Below are 7 crystals that contain nickel with their maximum atomic spin moments, as calculated in FLEUR MaX-R8.1 with PBEsol. These calculations start from structures that had already been relaxed with LDA. The mean atomic mass is not a calculated result. It follows directly from the formula.

| crystal | structure | mean atomic mass (u) | max. spin moment of an atom (μB) |
|---|---|---|---|
| CoNiCuPt | Pmmm | 94 | 1.744 |
| Fe2CoNi | Pmmm | 57 | 2.003 |
| Mn3FeNi12 | P4/mmm | 58 | 2.949 |
| HfGa3Ni12 | P4/mmm | 68 | 0.000 |
| Fe3CoNi8 | P2/m | 58 | 2.776 |
| MnNiP | Pnma | 48 | 1.903 |
| TbNiSb | half-Heusler | 113 | 5.922 |

Of all crystals in the table, TbNiSb has the largest maximum atomic spin moment (5.922 μB) and HfGa3Ni12 the smallest maximum atomic spin moment (0.000 μB). Sorting by mean atomic mass does not bring the maximum atomic spin moment into any recognisable order.